The table lists the maximum shift of a host atom, defect formation energy and outward shift of the neighbours of 15 barium vacancies, as calculated with PET-OMat-S in UPET.

```
crystal,crystal structure,defect,max. shift of a host atom (Å),defect formation energy (eV),mean outward shift of neighbours (Å)
BaSi2,P6/mmm,"Ba vacancy, cell of 35 atoms",0.1,2.639,0.019
Ba3Zn2Au2P4,P-3m1,"Ba vacancy (next to 6 Au and 6 P), cell of 32 atoms",0.1,3.015,0.000
Ba2ZrTiO6,Fm-3m,"Ba vacancy, cell of 39 atoms",0.1,7.919,0.062
Ba2ZrSnO6,I4/m,"Ba vacancy, cell of 29 atoms",0.1,8.416,0.061
Ba3MgTaNbO9,P3m1,"Ba vacancy (site 1 of 3), cell of 29 atoms",0.1,8.253,0.026
BaTiO3,Cmm2,"Ba vacancy, +2.4% biaxial strain in the (110) plane, cell of 29 atoms",0.1,8.134,0.047
Ba3ZrTi2O9,Amm2,"Ba vacancy (site 1 of 2), cell of 29 atoms",0.1,8.338,0.053
Ba3Sc2HfO9,P-3m1,"Ba vacancy (site 1 of 2), cell of 29 atoms",0.1,8.492,0.047
BaZrO3,cubic perovskite,"Ba vacancy, cell of 39 atoms",0.1,7.895,0.108
BaPd2BiSb,Pmm2,"Ba vacancy (next to 6 Bi, 9 Pd and 3 Sb), cell of 29 atoms",0.1,3.186,-0.007
Ba2GaSnP,P2_1/m,"Ba vacancy (3-fold site), cell of 29 atoms",0.1,3.535,0.091
Ba2BiSb2,Immm,"Ba vacancy, cell of 24 atoms",0.2,2.918,0.008
AcBa3,P6_3/mmc,"Ba vacancy, cell of 23 atoms",0.2,1.009,-0.036
BaRuO3,P6_3/mmc,"Ba vacancy (site 1 of 2), cell of 39 atoms",0.3,5.208,0.021
BaTi2Sb2S,P4/mmm,"Ba vacancy, cell of 23 atoms",0.5,2.515,-0.049
```

In most cases, the crystals with a larger outward shift of the neighbours are also those with a higher defect formation energy. An exception is found in the Ba vacancy in BaZrO3 and the Ba vacancy in Ba3Sc2HfO9: although the outward shift of the neighbours of the Ba vacancy in BaZrO3 is larger (0.108 Å against 0.047 Å), its defect formation energy is lower than that of the Ba vacancy in Ba3Sc2HfO9 (7.895 eV against 8.492 eV). Averaged over the 8 crystals that contain oxygen, the defect formation energy is 7.832 eV. For the remaining crystals the mean is 2.688 eV.

The defect energies are for neutral defects, with atoms exchanged with the pure elements.